## Films with (11-20) faces, calculated band gap, surface energy, mean nearest-neighbour distance and work function

Calculations with PBE in Quantum ESPRESSO gave the band gap, surface energy, mean nearest-neighbour distance and work function of 8 films with (11-20) faces, which are listed here.

```
crystal           crystal structure   film  band gap (eV)  surface energy (J/m²)  mean nearest-neighbour distance (Å)  work function (eV)
ZrHfTi2N4(11-20)               R-3m  4.7 Å            0.0                    2.7                                 2.10                 3.3
MgPb3(11-20)                  P-6m2  3.5 Å            0.0                    0.4                                 3.19                 3.9
Nb2MoCN2(11-20)               P-6m2  7.4 Å            0.0                    2.6                                 2.12                 4.1
KBiO3(11-20)                   R-3c  9.1 Å            0.0                    0.6                                 2.20                 6.3
NiPd(11-20)                    R-3m  8.1 Å            0.0                    1.7                                 2.52                 4.7
TaNbC2(11-20)                 P-6m2  4.7 Å            0.0                    3.2                                 2.09                 4.1
AlAg(11-20)                 WC type  4.5 Å            0.0                    1.0                                 2.66                 4.4
ZrRuN2(11-20)                  R-3m  5.0 Å            0.0                    2.8                                 2.14                 4.0
```

TaNbC2(11-20) shows the highest surface energy, 3.2 J/m², while MgPb3(11-20) shows the lowest surface energy, 0.4 J/m². Across the table, the surface energy generally falls as the mean nearest-neighbour distance rises. NiPd(11-20) and KBiO3(11-20) run against this tendency: NiPd(11-20) has the larger mean nearest-neighbour distance (2.52 Å against 2.20 Å), yet its surface energy is higher (1.7 J/m² against 0.6 J/m²). The 3 crystals that contain nitrogen have a mean surface energy of 2.7 J/m², the others one of 1.4 J/m².